### Density, band gap and lattice parameter a of crystals of space group Fm-3m that contain barium

Listed below are 7 crystals of space group Fm-3m that contain barium with their density, band gap and lattice parameter a, as obtained from optB88-vdW calculations in CP2K.

```
crystal    density (g/cm³)  band gap (eV)   a (Å)
Ba2TiSnO6            6.395           2.43   8.233
K3Ba                 1.541           0.00  10.316
Ba2TiPbO6            7.060           1.19   8.381
BaSrTi2O6            5.470           1.73   7.968
KBa3                 2.911           0.00  10.097
Ba2ZrHfO6            7.157           3.44   8.407
BaSrZr2O6            5.612           3.19   8.414
```

In general, a higher density goes with a larger band gap in this table, although the relation does not hold for every pair. An exception to this tendency is Ba2TiPbO6: its density is higher than that of BaSrZr2O6 (7.060 g/cm³ against 5.612 g/cm³), yet its band gap is smaller (1.19 eV against 3.19 eV). Among the listed crystals, the density of Ba2ZrHfO6 is highest and that of K3Ba is lowest, with 7.157 g/cm³ and 1.541 g/cm³ respectively.